Using VASP with LAK, the band gap and effective electron mass were calculated for 12 crystals that contain yttrium, and the results are collected below.

```
crystal            band gap (eV)  electron mass (mₑ)
YGaIn4N6 (P3)               1.23               0.155
YAlN2 (P-6m2)               0.98               0.182
YScIn2N4 (Cm)               1.78               0.188
KYSn2O6 (Amm2)              2.49               0.257
Y2GaInO6 (R3)               3.54               0.369
YScGaN3 (Imm2)              1.59               0.418
LaYAl2O6 (P4/mmm)           3.77               0.527
LuYH6O6 (P-6)               4.17               0.566
YSc2In2N5 (R3m)             1.79               0.612
LaYH6O6 (P-6)               4.11               0.612
YScH6O6 (P-6)               4.42               0.638
Y2O3 (Pbcn)                 4.95               1.211
```

The largest band gap in the table belongs to Y2O3 (4.95 eV). The smallest belongs to YAlN2 (0.98 eV). The table shows a tendency for effective electron mass and band gap to increase together: where the effective electron mass is larger, the band gap is mostly larger. YSc2In2N5 and LaYAl2O6 run against this tendency. The effective electron mass of YSc2In2N5 is larger (0.612 mₑ against 0.527 mₑ), yet its band gap is smaller (1.79 eV against 3.77 eV). YScGaN3 and KYSn2O6 also do not follow the trend. The effective electron mass is larger for YScGaN3 (0.418 mₑ) than for KYSn2O6 (0.257 mₑ), while the band gap of YScGaN3 (1.59 eV) is smaller than that of KYSn2O6 (2.49 eV). A mean band gap of 3.92 eV is found for the 7 entries that contain oxygen, as against 1.47 eV for the others.